**The mean nearest-neighbour distance and surface energy of films with (001) faces from calculation**

The following table reports calculated values of the mean nearest-neighbour distance and surface energy for 20 films with (001) faces, obtained at the SevenNet-l3i5 level in SevenNet.

```
crystal,crystal structure,film,mean nearest-neighbour distance (Å),surface energy (J/m²)
Hf2Au(001),I4/mmm,17.3 Å,2.94,2.00
CrTe(001),rock salt,11.4 Å,2.73,0.29
Ni2Mo(001),Immm,15.2 Å,2.52,2.56
PtGe(001),Pnma,9.1 Å,2.52,0.88
NiCu2(001),I4/mmm,21.1 Å,2.50,1.47
Ni4Pd(001),C2/m,5.3 Å,2.50,2.49
VNi2(001),Immm,11.3 Å,2.48,2.62
TiSi(001),Pnma,10.0 Å,2.47,2.36
Ga3Os(001),P4_2/mnm,10.1 Å,2.47,0.97
NiRuGe2(001),P2_1,14.2 Å,2.44,1.48
Mn2SiGe(001),P2_1,4.6 Å,2.41,1.49
FeGe(001),P2_13,9.3 Å,2.41,0.98
CdO(001),rock salt,11.9 Å,2.37,0.52
CoRuSi2(001),P2_1,9.2 Å,2.35,1.63
InN(001),rock salt,14.0 Å,2.33,0.62
NiSi(001),Pnma,8.4 Å,2.28,1.65
HfC(001),rock salt,18.4 Å,2.28,1.95
Sr2AgO4(001),I4/mmm,6.2 Å,2.25,0.58
Zr2HfN3(001),I4/mmm,20.6 Å,2.25,1.36
TiN(001),rock salt,10.5 Å,2.08,1.68
```

The largest mean nearest-neighbour distance in the set belongs to Hf2Au(001) (2.94 Å), and the smallest to TiN(001) (2.08 Å). No consistent connection between the mean nearest-neighbour distance and the surface energy emerges from these data. The comparison of CoRuSi2(001) and InN(001) is instructive: their mean nearest-neighbour distances, 2.35 Å and 2.33 Å, nearly coincide, yet their surface energies of 1.63 J/m² and 0.62 J/m² are clearly apart.